### Band gap and mean nearest-neighbour distance of crystals that contain magnesium

17 crystals that contain magnesium, band gap and mean nearest-neighbour distance. All values calculated with r2SCAN+rVV10 in the unnamed code.

| crystal | structure | band gap (eV) | mean nearest-neighbour distance (Å) |
|---|---|---|---|
| MgHfO3 | R3c | 5.88 | 2.030 |
| MgTiO3 | R-3 | 4.07 | 1.898 |
| Ba4MgZr5O15 | Cmmm | 3.54 | 2.224 |
| MgZnO2 | R-3m | 3.40 | 2.103 |
| Mg3ZnO4 | Pm-3m | 3.06 | 2.106 |
| Mg4Zn3O7 | C2/m | 2.97 | 2.093 |
| La2MgMnO6 | R-3 | 2.92 | 2.012 |
| MgMnS2 | P-4m2 | 2.91 | 2.410 |
| MgZnSeS | P3m1 | 2.31 | 2.422 |
| MgSnO2 | P2_1/m | 2.04 | 2.025 |
| Mg2Zn3CdSe3S3 | P31m | 1.94 | 2.428 |
| MgZn2Si3N6 | Cm | 1.47 | 1.772 |
| MgGa2Se4 | R-3m | 0.79 | 2.408 |
| MgSnSe2 | P4/nmm | 0.49 | 2.710 |
| MgPbS2 | I4/mcm | 0.30 | 2.640 |
| Mg2ZnCdSe4 | P4/mmm | 0.00 | 2.740 |
| Mg2ZnCdS4 | P4/mmm | 0.00 | 2.615 |

Mean nearest-neighbour distance and band gap tend to move in opposite directions: where mean nearest-neighbour distance is larger, band gap is mostly smaller. Compare Ba4MgZr5O15 and MgZn2Si3N6: mean nearest-neighbour distance 2.224 Å against 1.772 Å, band gap 3.54 eV against 1.47 eV. Here the larger mean nearest-neighbour distance comes with a band gap that is larger. The same departure occurs for Mg3ZnO4 relative to MgSnO2: with mean nearest-neighbour distance at 2.106 Å against 2.025 Å, the band gap of Mg3ZnO4 is larger, at 3.06 eV against 2.04 eV. Mean band gap: 3.48 eV for the 8 crystals that contain oxygen, 1.13 eV for the rest.